For 13 crystals that contain gallium, the minimum direct gaps given in the table were obtained from PBE calculations performed with FLEUR MaX-R8.1. All calculations were carried out on structures that had been relaxed beforehand using PBEsol. The mean atomic mass is not a calculated result but follows directly from the chemical formula.

| crystal | minimum direct gap (eV) | mean atomic mass (u) |
|---|---|---|
| SrGaGeH (P3m1) | 0.54 | 57.75 |
| Al2Ga2As3P (Cm) | 1.08 | 56.14 |
| YGaInN3 (C2/m) | 0.93 | 52.58 |
| AlGaInP3 (P3m1) | 1.16 | 50.74 |
| Ga2InN3 (Imm2) | 0.75 | 49.38 |
| Ga3InN4 (P-4m2) | 0.92 | 47.50 |
| AlGa2P3 (I-4m2) | 1.79 | 43.23 |
| GaAlP2 (R3m) | 1.89 | 39.66 |
| Al2GaInO6 (R3) | 3.17 | 33.45 |
| Al2GaInO6 (P-3m1) | 2.86 | 33.45 |
| ZnAl3GaCdO8 (R3m) | 2.94 | 32.60 |
| GaAlN2 (R-3m) | 2.85 | 31.18 |
| LiGaO2 (I4_1/amd) | 3.79 | 27.17 |

- Of all entries, LiGaO2 shows the largest minimum direct gap, 3.79 eV, and SrGaGeH the smallest, 0.54 eV.
- A lower mean atomic mass is mostly found in crystals whose minimum direct gap is larger.
- This trend does not hold for every pair, however. Of Al2Ga2As3P and Ga2InN3, Al2Ga2As3P has the larger minimum direct gap (1.08 eV against 0.75 eV), yet its mean atomic mass (56.14 u) is higher than that of Ga2InN3 (49.38 u).
- An additional exception appears for Al2GaInO6 (R3) and GaAlN2, where the larger minimum direct gap belongs to Al2GaInO6 (R3) (3.17 eV, as opposed to 2.85 eV) even though the mean atomic mass of Al2GaInO6 (R3) is higher (33.45 u compared with 31.18 u).
- A mean minimum direct gap of 3.19 eV is found for the 4 crystals that contain oxygen, against 1.32 eV for the remaining crystals.